## Table: densities of states near the Fermi level for crystals of space group Pmm2 that contain silicon

Calculations with LDA in SIESTA were carried out for 9 crystals of space group Pmm2 that contain silicon, and the resulting densities of states near the Fermi level are tabulated below. Before these calculations, each structure was relaxed with PBEsol. Do not count the mean atomic mass among the results. You can work it out from the formula.

```
crystal    DOS within 0.2 eV of the Fermi level (states/eV per atom)  mean atomic mass (u)
ZrTi3Si4                                                       0.495                    43
CoNiSi2                                                        0.467                    43
Ni2SiGe                                                        0.311                    55
ZrNb3Si4                                                       0.478                    60
NiIrSi2                                                        0.284                    77
ZrTa3Si4                                                       0.446                    93
TaNbSiGe                                                       0.384                    94
ZrW3Si4                                                        0.429                    94
TaW3Si3Ge                                                      0.520                   111
```

Look at the mean atomic mass and density of states near the Fermi level columns side by side. No clear trend appears in this set. Now group the crystals. Take the 3 that contain nickel. Their density of states near the Fermi level averages 0.354 states/eV per atom. For the rest, the average is 0.459 states/eV per atom. Which crystal has the highest density of states near the Fermi level? It is TaW3Si3Ge, at 0.520 states/eV per atom. The lowest belongs to NiIrSi2, at 0.284 states/eV per atom.